# Calculated volume per atom and density, crystals of space group P-6m2

The table covers 6 crystals of space group P-6m2. Their volume per atom and density were not measured but calculated, using PBE as implemented in VASP. No calculation was needed for the mean atomic mass, which followed from the formula.

| crystal | mean atomic mass (u) | volume per atom (Å³) | density (g/cm³) |
|---|---|---|---|
| Be3Ga3C2 | 33 | 12.23 | 4.417 |
| Zn2NF | 41 | 11.60 | 5.861 |
| Zn2BeTeS2 | 55 | 25.65 | 3.577 |
| ScAlTlAs3 | 84 | 23.44 | 5.916 |
| Hf2Ti2Ge3 | 96 | 25.25 | 6.300 |
| Sb2Te4O | 110 | 30.15 | 6.057 |

Of all entries, Sb2Te4O had the largest volume per atom, at 30.15 Å³, and Zn2NF the smallest, at 11.60 Å³. Where the volume per atom was larger, the mean atomic mass was mostly higher too. Not every pair followed it. Be3Ga3C2 had a larger volume per atom than Zn2NF (12.23 Å³ against 11.60 Å³), but a mean atomic mass of 33 u, which was lower than the 41 u of Zn2NF. A close match in volume per atom (25.65 Å³ for Zn2BeTeS2, 25.25 Å³ for Hf2Ti2Ge3) did not carry over to the mean atomic mass, which was 55 u and 96 u respectively.